I've put the outward shift of the neighbours, defect formation energy and maximum shift of a host atom of 9 point defects in crystals that contain oxygen into the table below. The figures come from PET-OMat-S calculations run in UPET.

```
crystal       crystal structure                                             defect  mean outward shift of neighbours (Å)  defect formation energy (eV)  max. shift of a host atom (Å)
BaTiO3                     P4mm                       Ba vacancy, cell of 39 atoms                                  0.04                          7.93                          0.075
ZnAlInO4                   Imma                Zn-on-Al antisite, cell of 28 atoms                                  0.14                          5.24                          0.166
NaO                       P-62m         Na vacancy (site 1 of 2), cell of 35 atoms                                  0.13                          2.29                          0.225
TiZn2O4                  P4_122                       Ti vacancy, cell of 27 atoms                                  0.27                         13.10                          0.417
MgZnO2                     R-3m                Zn-on-Mg antisite, cell of 28 atoms                                  0.03                          2.82                          0.029
ReO3                  ReO3 type                       Re vacancy, cell of 31 atoms                                  0.11                         10.41                          0.109
BaSr2Ti2SnO9               P3m1         Ti vacancy (site 2 of 2), cell of 29 atoms                                  0.17                         14.23                          0.589
Ga3InCu4O8                 P2/m  In-on-Ga antisite (site 2 of 3), cell of 32 atoms                                  0.12                          1.17                          0.144
BaCaGe2O6                P4/mmm                       Ge vacancy, cell of 39 atoms                                  0.19                          7.31                          0.299
```

The outward shift of the neighbours is largest for the Ti vacancy in TiZn2O4, at 0.27 Å, and smallest for the Zn-on-Mg antisite in MgZnO2, at 0.03 Å. If you compare two crystals, the one with the larger maximum shift of a host atom usually has the larger outward shift of the neighbours as well. Take the Na vacancy in NaO and the Zn-on-Al antisite in ZnAlInO4, which do not fit: the maximum shift of a host atom of the Na vacancy in NaO is larger (0.225 Å, against 0.166 Å for the Zn-on-Al antisite in ZnAlInO4), whilst its outward shift of the neighbours is smaller (0.13 Å, against 0.14 Å).